Calculations with revPBE in VASP supply the band gaps of 8 crystals of three elements, which the following table sets side by side. Before these calculations, r2SCAN relaxes the crystal structures. Unlike the other columns, the mean atomic mass needs no calculation beyond the formula itself.

| crystal | band gap (eV) | mean atomic mass (u) |
|---|---|---|
| AgAuSn3 (C2) | 0.000 | 132 |
| Ta4BC (P4/mcc) | 0.000 | 124 |
| Ta4BC (I422) | 0.000 | 124 |
| Ge3SnTe4 (Cm) | 0.472 | 106 |
| MoPb2O5 (C2/m) | 2.833 | 74 |
| Rb2PdC2 (P-3m1) | 1.622 | 60 |
| NbSi6C7 (R3m) | 0.000 | 25 |
| Si3GeO8 (P3) | 4.959 | 24 |

Among the crystals, 4 contain carbon. Their mean band gap is 0.406 eV, against 2.066 eV for all the others. Where the mean atomic mass is higher, the band gap tends to be smaller. The trend does not hold for Ge3SnTe4 and NbSi6C7. The mean atomic mass of Ge3SnTe4 (106 u) exceeds that of NbSi6C7 (25 u), while the band gap of Ge3SnTe4 (0.472 eV) is larger than the 0.000 eV of NbSi6C7.

Band gaps from revPBE usually come out smaller than measured ones.